**Computed mean nearest-neighbour distance and lattice parameter b of selected crystals of space group Amm2 that contain sulfur**

Using Stillinger-Weber in LAMMPS 22 Jul 2025, I worked out the mean nearest-neighbour distance and lattice parameter b for 6 crystals of space group Amm2 that contain sulfur, and these calculated values make up the table below.

```
crystal      mean nearest-neighbour distance (Å)  b (Å)
CdHg3TeSeS2                               2.5843  8.504
Cd4TeSeS2                                 2.5763  8.563
ZnCd3S4                                   2.4387  8.103
Cd4Te2SeS                                 2.6360  8.739
Zn4TeSeS2                                 2.4197  8.027
Hg4TeSeS2                                 2.5865  8.560
```

Broadly speaking, the lattice parameter b and the mean nearest-neighbour distance rise together, though there are some exceptions. One exception concerns Cd4TeSeS2 and CdHg3TeSeS2. The lattice parameter b is larger for Cd4TeSeS2 (8.563 Å) than for CdHg3TeSeS2 (8.504 Å), while the mean nearest-neighbour distance of Cd4TeSeS2, at 2.5763 Å, is smaller than that of CdHg3TeSeS2, at 2.5843 Å.

The lattice parameter b does not change in one direction along the series Zn4TeSeS2 8.027 Å, Cd4TeSeS2 8.563 Å, Hg4TeSeS2 8.560 Å, even though only a single element is swapped down the group. Of the crystals in the table, Cd4Te2SeS has the largest lattice parameter b (8.739 Å) and Zn4TeSeS2 has the smallest lattice parameter b (8.027 Å).